**Electron affinity, ionisation energy and band gap of films that contain zinc**

The table below holds calculated values of electron affinity, ionisation energy and band gap for 10 films that contain zinc. All of them come from LDA runs in SIESTA. Before these calculations, PBEsol relaxes the crystal structures.

| crystal | crystal structure | film | electron affinity (eV) | ionisation energy (eV) | band gap (eV) |
|---|---|---|---|---|---|
| Zn4CdS5(11-20) | R3m | 3.8 Å | 3.41 | 6.4 | 3.0 |
| Ba2ZnO3(001) | C2/c | 12.4 Å | 1.31 | 3.8 | 2.5 |
| ZnSiN2(010) | Pna2_1 | 9.4 Å | 3.52 | 6.3 | 2.7 |
| Zn3Hg2Te5(100) | I-4m2 | 8.8 Å | 3.90 | 5.1 | 1.2 |
| ZnHgS2(11-20) | P3m1 | 3.9 Å | 3.52 | 6.1 | 2.6 |
| TiZnO3(0001) | R-3 | 13.8 Å | 3.51 | 6.6 | 3.1 |
| MgZnO2(001) | I4_1/amd | 4.3 Å | 3.43 | 4.9 | 1.5 |
| Mg5ZnO6(010) | Cmmm | 12.7 Å | 1.91 | 4.6 | 2.7 |
| ZnTe(10-10) | P6_3mc | 3.7 Å | 3.55 | 5.7 | 2.1 |
| ZnWO4(001) | P2/c | 9.9 Å | 5.07 | 7.9 | 2.8 |

- Crystals with a higher ionisation energy mostly have a larger band gap as well.
- Compare Zn3Hg2Te5(100) with Ba2ZnO3(001): Zn3Hg2Te5(100) has the higher ionisation energy (5.1 eV versus 3.8 eV) but the smaller band gap (1.2 eV versus 2.5 eV).
- The ionisation energy ranges from 3.8 eV for Ba2ZnO3(001) to 7.9 eV for ZnWO4(001).